# Calculated electron mean free path at 300 K, density, electron–phonon coupling constant and formation energy for crystals that contain germanium

Below are 13 crystals that contain germanium with their electron mean free path at 300 K, density, electron–phonon coupling constant and formation energy, all computed at the r2SCAN level using the unnamed code.

```
crystal   structure  electron mean free path at 300 K (nm)  density (g/cm³)  electron–phonon coupling λ  formation energy (eV/atom)
LaRh2Ge2     I4/mmm                                    8.5            8.710                        0.30                       −0.97
La2SiGe        Amm2                                    3.2            5.929                        0.50                       −0.85
ZrTiGe        P-62m                                    6.6            6.468                        0.20                       −0.83
LaRu2Ge2     I4/mmm                                    9.4            8.582                        0.25                       −0.74
ZrCuGe2      P4/nmm                                    6.6            7.552                        0.44                       −0.51
NiPtSiGe     Pmn2_1                                    8.6           10.295                        0.32                       −0.47
NiPtGe2      Pmc2_1                                    9.6           11.152                        0.27                       −0.37
Ti2TaGe6       C222                                   10.3            8.307                        0.30                       −0.34
NbGe2        P6_222                                    3.9            8.155                        0.78                       −0.33
TaSiGe         F222                                    7.3           10.128                        0.38                       −0.26
TaSiGe         I4mm                                   13.7           10.192                        0.29                       −0.24
NiIrGe       P4/nmm                                    1.7           13.614                        0.74                       −0.14
VGe2         P6_222                                    3.0            7.534                        0.53                       −0.13
```

Of all entries, TaSiGe (I4mm) has the longest electron mean free path at 300 K, at 13.7 nm, and NiIrGe the shortest, at 1.7 nm. Across the table, electron mean free path at 300 K and electron–phonon coupling constant mostly move in opposite directions, a longer electron mean free path at 300 K usually meaning a smaller electron–phonon coupling constant.

Compare Ti2TaGe6 and ZrTiGe: Ti2TaGe6 has the longer electron mean free path at 300 K, 10.3 nm against 6.6 nm, yet its electron–phonon coupling constant of 0.30 is larger than the 0.20 found for ZrTiGe. For the 3 crystals that contain tantalum, the mean electron mean free path at 300 K is 10.4 nm, compared with 6.1 nm for all other entries.